# Results for films with (10-10) faces: band gap and ionisation energy

This table holds the calculated band gap and ionisation energy of 12 films with (10-10) faces. The calculations were done in VASP 6.6.1 at the r2SCAN level.

```json
[
  {"crystal": "ThNa2F6(10-10)", "crystal structure": "P-62m", "film": "20.7 Å", "band gap (eV)": 7.21, "ionisation energy (eV)": 8.31},
  {"crystal": "CsCaBr3(10-10)", "crystal structure": "P6_3/mmc", "film": "13.4 Å", "band gap (eV)": 4.93, "ionisation energy (eV)": 6.38},
  {"crystal": "Al5GaN6(10-10)", "crystal structure": "P31m", "film": "14.1 Å", "band gap (eV)": 3.49, "ionisation energy (eV)": 6.02},
  {"crystal": "ZnO(10-10)", "crystal structure": "wurtzite", "film": "8.4 Å", "band gap (eV)": 1.38, "ionisation energy (eV)": 5.88},
  {"crystal": "KAgBr2(10-10)", "crystal structure": "P-3m1", "film": "3.7 Å", "band gap (eV)": 2.86, "ionisation energy (eV)": 5.56},
  {"crystal": "CdTe(10-10)", "crystal structure": "wurtzite", "film": "11.9 Å", "band gap (eV)": 1.66, "ionisation energy (eV)": 5.54},
  {"crystal": "CdPbSeS(10-10)", "crystal structure": "P6_3mc", "film": "7.1 Å", "band gap (eV)": 1.97, "ionisation energy (eV)": 5.52},
  {"crystal": "MoBiF6(10-10)", "crystal structure": "R-3", "film": "4.9 Å", "band gap (eV)": 1.95, "ionisation energy (eV)": 5.40},
  {"crystal": "SiC(10-10)", "crystal structure": "P6_3mc", "film": "8.0 Å, H-capped", "band gap (eV)": 3.16, "ionisation energy (eV)": 5.21},
  {"crystal": "Ga6SbAs5(10-10)", "crystal structure": "P31m", "film": "18.2 Å", "band gap (eV)": 1.07, "ionisation energy (eV)": 4.98},
  {"crystal": "AlN(10-10)", "crystal structure": "P6_3/mmc", "film": "17.2 Å", "band gap (eV)": 2.33, "ionisation energy (eV)": 4.71},
  {"crystal": "SiGe(10-10)", "crystal structure": "wurtzite", "film": "13.6 Å, H-capped", "band gap (eV)": 0.93, "ionisation energy (eV)": 4.44}
]
```

Of all crystals here, SiGe(10-10) comes out with the smallest band gap, 0.93 eV. At the other end is ThNa2F6(10-10), with 7.21 eV. In most cases, the crystal with the larger band gap also has the higher ionisation energy. An exception: SiC(10-10) has a band gap of 3.16 eV and ZnO(10-10) one of 1.38 eV, so the band gap of SiC(10-10) is larger. Even so, the ionisation energy of SiC(10-10) (5.21 eV) is lower than that of ZnO(10-10) (5.88 eV).